The table below lists the volume per atom and density of 10 crystals that contain iron, calculated with PBEsol in VASP 6.6.1.

| crystal | structure | volume per atom (Å³) | density (g/cm³) |
|---|---|---|---|
| MnCdFePb | P4mm | 17.391 | 10.274 |
| LaCeFe2Si2 | P4mm | 18.350 | 6.740 |
| Ti2FeS4 | spinel | 17.159 | 3.868 |
| MnFe2Ni5 | C222 | 10.854 | 8.799 |
| MnFeNi6 | Fm-3m | 10.721 | 8.963 |
| MnFePd6 | Fm-3m | 14.139 | 11.000 |
| Cs4LiFeBr8 | P4/mmm | 42.473 | 3.445 |
| AlFe3O6 | R3 | 9.400 | 5.132 |
| FeCuS2O8 | C2/m | 11.503 | 3.747 |
| Fe2CoNi | Cmcm | 10.929 | 8.710 |

Of the crystals in the table, Cs4LiFeBr8 has the largest volume per atom (42.473 Å³) and AlFe3O6 the smallest (9.400 Å³). No clear relation between the volume per atom and the density is apparent in this table. For reference, density is obtained as the mean atomic mass over the volume per atom, and multiplying by 1.6605 converts u/Å³ to g/cm³.

Whether each of these crystals can be made is not settled by such calculations, and several exist only on paper.